## Films with (110) faces: work function, density of states near the Fermi level and maximum atomic spin moment

This page collects the calculated work function, density of states near the Fermi level and maximum atomic spin moment of 7 films with (110) faces, obtained with LDA in GPAW. Before these calculations, the crystal structures had been relaxed with PBE.

| crystal | crystal structure | film | work function (eV) | DOS within 0.2 eV of the Fermi level (states/eV per atom) | max. spin moment of an atom (μB) |
|---|---|---|---|---|---|
| Ta5Fe4Ni6(110) | – | 11 Å, Fe at the surface | 5.2 | 0.939 | 1.81 |
| FeCo2Si(110) | Heusler | 6.0 Å | 4.8 | 0.909 | 2.75 |
| AlFe(110) | CsCl type | 10.2 Å | 4.7 | 1.066 | 1.76 |
| FeCu3(110) | P4/mmm | 7.2 Å | 4.5 | 0.625 | 2.72 |
| Fe3CoB2(110) | Fmm2 | 5.4 Å | 4.4 | 0.921 | 2.54 |
| FeCo(110) | CsCl type | 6.0 Å | 4.3 | 0.886 | 2.74 |
| Co(110) | fcc | 8.7 Å | 3.9 | 1.197 | 1.81 |

At 2.75 μB, the maximum atomic spin moment of FeCo2Si(110) is the largest in the table. At 1.76 μB, that of AlFe(110) is the smallest. Maximum atomic spin moment and density of states near the Fermi level mostly run opposite: a larger maximum atomic spin moment usually comes with a lower density of states near the Fermi level. FeCo2Si(110) and FeCu3(110) are an exception. With 2.75 μB against 2.72 μB, FeCo2Si(110) has the larger maximum atomic spin moment, yet its density of states near the Fermi level of 0.909 states/eV per atom is higher than the 0.625 states/eV per atom of FeCu3(110).